## How point defects in crystals that contain germanium compare in distance to the site's neighbours and change in volume per atom

The distance to the site's neighbours and change in volume per atom shown for these 11 point defects in crystals that contain germanium are calculated values, obtained with PET-MAD-S 1.6 in UPET 0.3.1.

```
crystal    crystal structure                      defect  mean distance to neighbours (Å)  change in volume (%)
Ge                  P6_3/mmc  Al-doped, cell of 32 atoms                            2.444                   0.1
Si5Ge2C3                  Cm                      20% Ga                            1.984                   0.0
Hf4Co7Ge6              Im-3m                    12.5% Zr                            2.786                   0.2
SiGeO4                  Cmmm  Ga-doped, cell of 48 atoms                            1.932                   1.9
Si4Ge                   R-3m                    4.17% As                            2.463                   0.5
Si4GeC3                P-43m   B-doped, cell of 32 atoms                            2.033                   1.1
NaGe3P3               Pmc2_1  As-doped, cell of 28 atoms                            2.429                   0.7
Si3Ge3SnC               Pmm2   P-doped, cell of 32 atoms                            2.388                   3.4
SiGe                    Imm2  Al-doped, cell of 30 atoms                            2.443                   0.9
Si5Ge3                   R3m   C-doped, cell of 32 atoms                            2.034                  -4.1
Si2GeC                 P-4m2                    12.5% Ga                            2.062                   0.4
```

Of all the crystals listed, Hf4Co7Ge6 with 12.5% Zr has the largest distance to the site's neighbours (2.786 Å) and Ga-doped SiGeO4 the smallest distance to the site's neighbours (1.932 Å). Set against each other, the changes in volume per atom and distances to the site's neighbours of these crystals scatter without a clear pattern. Those that contain silicon, 8 in all, reach a mean distance to the site's neighbours of 2.167 Å, while the remaining crystals average 2.553 Å.